Crystals of space group R-3m that contain selenium compared by elastic constant C33, band gap and elastic constant C13

SIESTA calculations at the vdW-DF-cx level gave the elastic constant C33, band gap and elastic constant C13 of the 8 crystals of space group R-3m that contain selenium listed here.

```
crystal  C33 (GPa)  band gap (eV)  C13 (GPa)
SnSe2         24.1            0.0         16
Sb2Se3        37.1            0.0         22
Sn2SeS        76.8            0.0         42
Pb2SeS        78.1            0.4         43
MgHgSe2      106.3            0.0         52
MgCdSe2      112.2            0.7         46
MgZnSe2      132.0            0.6         40
ScCuSe2      198.8            0.9         43
```

The band gap tends to be larger where the elastic constant C33 is higher. One exception: MgHgSe2 has a higher elastic constant C33 than Pb2SeS (106.3 GPa against 78.1 GPa), while its band gap is smaller (0.0 eV against 0.4 eV). For Sn2SeS and Pb2SeS, the elastic constant C33 is close (76.8 GPa, 78.1 GPa), while the band gap is not (0.0 eV, 0.4 eV).